This screening covers 10 point defects in crystals that contain hydrogen. For each crystal, the maximum gap near the Fermi level and maximum atomic spin moment were computed at the r2SCAN level using VASP. Before these calculations, all structures had been relaxed with PBEsol.

| crystal | crystal structure | defect | max. gap near the Fermi level (eV) | max. spin moment of an atom (μB) |
|---|---|---|---|---|
| Li4PH | C2/c | H vacancy, cell of 23 atoms | 0.32 | 0.038 |
| LiHS | Pmc2_1 | 25% Mn | 1.00 | 3.878 |
| BaLiH3 | cubic perovskite | H vacancy, cell of 39 atoms | 1.64 | 0.025 |
| RbMgH3 | cubic perovskite | H vacancy, cell of 39 atoms | 2.02 | 0.035 |
| CsHF2 | I4/mcm | Cu interstitial, cell of 33 atoms | 2.26 | 0.552 |
| Mg4H7F | Amm2 | Ag-doped, cell of 24 atoms | 2.80 | 0.271 |
| CaH2CClO3 | C2/m | Cl vacancy, cell of 31 atoms | 3.38 | 0.118 |
| MgH4C4O4 | C2 | H interstitial, cell of 27 atoms | 3.56 | 0.386 |
| LiH2N | I-4 | Li vacancy (4-fold site), cell of 31 atoms | 3.60 | 0.158 |
| LuH3O3 | P6_3 | Ca-doped, cell of 28 atoms | 4.60 | 0.074 |

The maximum gap near the Fermi level of Ca-doped LuH3O3 is the largest in this set, at 4.60 eV. At the other end, the H vacancy in Li4PH has a maximum gap near the Fermi level of 0.32 eV. No clear trend links the maximum atomic spin moment to the maximum gap near the Fermi level here.